Computed density and volume per atom for crystals of the ReO3 type that contain arsenic

Below are density and volume per atom of 7 crystals of the ReO3 type that contain arsenic. The values come from PBE calculations run in VASP. The mean atomic mass column comes from the chemical formula, not from the calculations.

| crystal | density (g/cm³) | volume per atom (Å³) | mean atomic mass (u) |
|---|---|---|---|
| GaAs3 | 4.0 | 30.90 | 73.62 |
| RuAs3 | 4.8 | 28.12 | 81.46 |
| AsSe3 | 3.9 | 33.08 | 77.96 |
| B3As | 2.4 | 18.20 | 26.84 |
| Si3As | 2.3 | 29.03 | 39.79 |
| AsH3 | 2.7 | 11.91 | 19.49 |
| HfAs3 | 4.9 | 34.37 | 100.81 |

The largest volume per atom in the table belongs to HfAs3 (34.37 Å³), the smallest to AsH3 (11.91 Å³). In most pairs of crystals, the one with the larger volume per atom also has the higher mean atomic mass. GaAs3 and RuAs3 go against this tendency. GaAs3 has the larger volume per atom (30.90 Å³ against 28.12 Å³), yet its mean atomic mass is lower: 73.62 u against 81.46 u.